Calculated change in volume per atom and distance to the site's neighbours of point defects in crystals that contain hafnium

The table below gives the change in volume per atom and distance to the site's neighbours of 10 point defects in crystals that contain hafnium, calculated with r2SCAN+rVV10 in VASP 6.6.1.

| crystal | crystal structure | defect | change in volume (%) | mean distance to neighbours (Å) |
|---|---|---|---|---|
| Hf2TeSe2S | P3m1 | Sb-doped, cell of 24 atoms | -1.211 | 3.051 |
| HfSn3Se8 | R-3m | P-doped, cell of 24 atoms | -0.859 | 2.583 |
| Hf2TiS6 | C2/m | Bi-doped, cell of 36 atoms | 1.892 | 2.737 |
| HfSe2 | CdI2 type | Pb-doped, cell of 27 atoms | 0.315 | 2.833 |
| HfSnS4 | P3m1 | 25% P | 0.106 | 2.690 |
| Hf2Nb2Mo2C5 | Cm | 25% W | -0.158 | 2.170 |
| Hf6C5N | C2/m | 16.7% Zr | 0.847 | 2.326 |
| ZrHfSe2S2 | P3m1 | As-doped, +1% biaxial strain in the (0001) plane, cell of 24 atoms | -0.720 | 2.646 |
| HfSiO4 | I4_1/amd | In-doped, cell of 36 atoms | 1.096 | 2.253 |
| HfTe2 | CdI2 type | Y-doped, cell of 27 atoms | 1.381 | 3.013 |

As far as this table shows, the distance to the site's neighbours gives no clear indication of the change in volume per atom. The distance to the site's neighbours ranges from 2.170 Å for Hf2Nb2Mo2C5 with 25% W to 3.051 Å for Sb-doped Hf2TeSe2S.